Using PBEsol in the unnamed plane-wave code, we obtain the mean nearest-neighbour distance, density and bulk modulus of 11 crystals of space group I4/mmm that contain tin. The table below lists the results.

| crystal | mean nearest-neighbour distance (Å) | density (g/cm³) | bulk modulus (GPa) |
|---|---|---|---|
| MoSn2 | 2.88 | 9.66 | 138 |
| CuPdSn | 2.64 | 9.79 | 133 |
| SnPb4Se5 | 3.01 | 7.97 | 54 |
| CoAuSn | 2.64 | 12.40 | 138 |
| LaScSn | 3.14 | 5.90 | 59 |
| AgSn3 | 3.19 | 8.06 | 63 |
| NiAuSn | 2.66 | 12.22 | 130 |
| AgPdSn | 2.72 | 10.13 | 120 |
| InNiSn | 2.69 | 8.48 | 88 |
| Au8Sn | 2.89 | 17.76 | 153 |
| CuAgSn | 2.61 | 9.19 | 100 |

The table shows a general tendency for the density to increase along with the bulk modulus, although not in every case. MoSn2 and NiAuSn go against this tendency: MoSn2 has the higher bulk modulus (138 GPa against 130 GPa), yet its density is lower (9.66 g/cm³ against 12.22 g/cm³). The bulk modulus ranges from 54 GPa for SnPb4Se5 to 153 GPa for Au8Sn. Of the crystals in the table, 3 contain gold. Their mean bulk modulus is 140 GPa, that of the others 94 GPa.